## Effective electron mass and effective hole mass across crystals that contain gallium

For 8 crystals that contain gallium, I ran PBE+D3(BJ) calculations in GPAW with local orbitals and collected the effective electron mass and effective hole mass in the table below. The mean atomic mass follows from the formula alone and was not computed.

```
crystal,structure,electron mass (mₑ),mean atomic mass (u),hole mass (mₑ)
GaS,P-6m2,0.49,51,0.386
GaS,R-3m,0.19,51,0.374
Ga3Te2Se,Cm,0.19,91,0.341
Ga3InSe4,P1,0.18,80,0.254
GaInS2,P3m1,0.16,62,0.290
Ga4TeSe2S,P3m1,0.12,75,0.273
GaIn3Se2S2,P3m1,0.11,80,0.191
GaInSe2,R3m,0.07,86,0.113
```

The effective electron mass ranges from 0.07 mₑ for GaInSe2 up to 0.49 mₑ for GaS (P-6m2). There is a tendency for the effective hole mass to be larger where the effective electron mass is larger. The trend breaks for Ga3InSe4 and GaInS2. Although Ga3InSe4 has the larger effective electron mass of the two (0.18 mₑ and 0.16 mₑ), its effective hole mass is smaller, at 0.254 mₑ against 0.290 mₑ. Averaged over the 5 entries that contain selenium, the effective electron mass is 0.13 mₑ. The remaining crystals average 0.28 mₑ.